Below are 10 films that contain indium. For each, the table gives minimum direct gap, electron affinity and ionisation energy, calculated with HSE06 in VASP. Structure relaxation was done separately, with PBE.

| crystal | crystal structure | film | minimum direct gap (eV) | electron affinity (eV) | ionisation energy (eV) |
|---|---|---|---|---|---|
| LaYSc2In2N6(110) | – | 10 Å, La at the surface | 1.3 | 2.2 | 3.4 |
| YScInN3(110) | – | 10 Å, Y at the surface | 1.6 | 2.7 | 4.3 |
| Sc3In2N5(001) | – | 11 Å, In at the surface | 1.4 | 3.2 | 4.4 |
| GaIn2SbAs2(100) | Imm2 | 8.8 Å | 1.5 | 3.7 | 5.2 |
| GaInAs2(11-20) | P3m1 | 8.4 Å | 1.7 | 3.7 | 5.5 |
| Al2Ga2InAs5(010) | Cm | 8.2 Å | 1.8 | 3.8 | 5.6 |
| In3SbP2(010) | Imm2 | 13.1 Å | 1.0 | 4.0 | 5.0 |
| GaInP2(11-20) | P3m1 | 6.1 Å | 2.1 | 4.2 | 5.9 |
| Ga2In2AsP3(11-20) | R3m | 6.1 Å | 1.3 | 4.5 | 5.6 |
| InN(10-10) | wurtzite | 12.4 Å | 0.8 | 4.9 | 5.7 |

Ionisation energy spans from 3.4 eV for LaYSc2In2N6(110) to 5.9 eV for GaInP2(11-20). So GaInP2(11-20) has the highest ionisation energy and LaYSc2In2N6(110) the lowest ionisation energy. In most cases, the ionisation energy is higher when the electron affinity is larger. This is a tendency, not a law. Not every crystal fits. In3SbP2(010) has a larger electron affinity than GaInAs2(11-20) (4.0 eV against 3.7 eV), but a lower ionisation energy (5.0 eV against 5.5 eV). Of the crystals listed, 3 contain scandium. On average their ionisation energy is 4.0 eV, against 5.5 eV for the rest.